This table lists the surface energy, work function, density of states near the Fermi level and mean nearest-neighbour distance of 9 films with (010) faces, calculated with PBE in VASP.

\begin{tabular}{lrrrrrr}
\hline
crystal & crystal structure & film & surface energy (J/m²) & work function (eV) & DOS within 0.2 eV of the Fermi level (states/eV per atom) & mean nearest-neighbour distance (Å) \\
\hline
ZrSn2(010) & Fddd & 7.3 Å & 1.0 & 4.307 & 0.5 & 2.9726 \\
WMoSi4(010) & P2\_1/m & 6.8 Å & 2.2 & 4.262 & 0.6 & 2.5587 \\
ZrHfSi2(010) & P2\_1/m & 5.7 Å & 1.8 & 3.759 & 0.4 & 2.5459 \\
ZrTiSi4(010) & Amm2 & 7.2 Å & 1.9 & 4.346 & 0.7 & 2.5005 \\
TiMoP2(010) & Imm2 & 6.6 Å & 2.2 & 4.368 & 0.8 & 2.4543 \\
PdPtSi2(010) & P2\_1/m & 7.2 Å & 1.4 & 4.776 & 0.4 & 2.3989 \\
Ni2PI(010) & Cm & 5.6 Å & 0.6 & 4.862 & 0.7 & 2.2733 \\
MnNiP(010) & Pnma & 5.2 Å & 1.7 & 4.597 & 0.7 & 2.2666 \\
CuAgO2(010) & C2/m & 7.1 Å & 1.4 & 5.068 & 0.7 & 1.9392 \\
\hline
\end{tabular}

In most cases, the crystals with a larger work function show a smaller mean nearest-neighbour distance. Not every pair fits. The work function of ZrSn2(010) is larger than that of ZrHfSi2(010) (4.307 eV against 3.759 eV), and still the mean nearest-neighbour distance of ZrSn2(010) is larger (2.9726 Å against 2.5459 Å).